## Computed minimum optical phonon frequency, density and formation energy across crystals of three elements

Calculations with SevenNet-l3i5 in SevenNet gave the minimum optical phonon frequency, density and formation energy shown here. The set covers 13 crystals of three elements.

| crystal | min. optical phonon at Γ (cm⁻¹) | density (g/cm³) | formation energy (eV/atom) |
|---|---|---|---|
| AuPt2Sn (Heusler) | 91.4 | 16.518 | -0.25 |
| MnNi9Pt2 (P-3m1) | 76.5 | 11.461 | -0.06 |
| ThNi2Ge2 (I4/mmm) | -39.6 | 9.653 | -0.72 |
| CoAuSi2 (Pmn2_1) | 30.0 | 8.777 | -0.10 |
| TiNbC2 (R-3m) | 162.9 | 6.323 | -0.74 |
| TaGe3Sn4 (P3m1) | 10.4 | 6.133 | 0.40 |
| Al4CuIr (P4/mmm) | -41.3 | 5.913 | -0.48 |
| NbGaO4 (P2/c) | 122.9 | 5.655 | -2.24 |
| ZrMoSi4 (P2) | 86.3 | 5.522 | -0.51 |
| Sn5TeS4 (I4/m) | -86.0 | 5.359 | -0.36 |
| YNbO4 (I-4m2) | -173.1 | 4.459 | -2.99 |
| TiAlCo (half-Heusler) | 114.4 | 4.396 | 0.22 |
| BaTiS3 (P3m1) | 78.5 | 3.909 | -1.32 |

The density and the minimum optical phonon frequency show no clear relation in this table.

The minus sign on a frequency marks it as imaginary. One imaginary frequency is enough to show that the structure is unstable in this form.